## Films that contain nickel: surface energy, work function, mean nearest-neighbour distance and density of states near the Fermi level

For 10 films that contain nickel, we calculated the surface energy, work function, mean nearest-neighbour distance and density of states near the Fermi level with PBEsol in VASP, and the results are gathered in the table below.

```
crystal,crystal structure,film,surface energy (J/m²),work function (eV),mean nearest-neighbour distance (Å),DOS within 0.2 eV of the Fermi level (states/eV per atom)
Ni2SiGe(001),P2_1,4.6 Å,0.88,4.645,2.3313,0.4
Al4NiHg(11-20),R-3m,8.3 Å,1.29,4.462,2.4170,0.4
CoNi2PtSi4(001),P2_1/m,7.7 Å,1.83,5.148,2.3022,0.5
CoNiSi4(100),Pmmn,5.7 Å,1.85,4.972,2.2932,0.5
NiSb2(010),Pnnm,6.3 Å,1.08,4.447,2.4858,0.9
VNiPt(001),C2/c,4.3 Å,2.23,4.984,2.4309,0.9
VNiP(110),half-Heusler,7.6 Å,1.57,4.551,2.2729,1.1
Ni2CuIr(110),Pmmm,6.3 Å,2.22,5.280,2.4915,1.6
Ni3Pd(010),P2_1/m,7.2 Å,2.31,5.040,2.4118,1.7
Ni3Pt2(001),C2/m,4.1 Å,2.51,5.050,2.4734,1.8
```

For the 3 crystals that contain silicon, the mean density of states near the Fermi level comes to 0.5 states/eV per atom. The remaining crystals average 1.2 states/eV per atom. Crystals with a higher density of states near the Fermi level mostly have a higher surface energy as well, although this is a tendency rather than a strict rule. Compare NiSb2(010) with CoNi2PtSi4(001). Although the density of states near the Fermi level of NiSb2(010) (0.9 states/eV per atom) is higher than that of CoNi2PtSi4(001) (0.5 states/eV per atom), the surface energy of NiSb2(010) (1.08 J/m²) is lower than that of CoNi2PtSi4(001) (1.83 J/m²).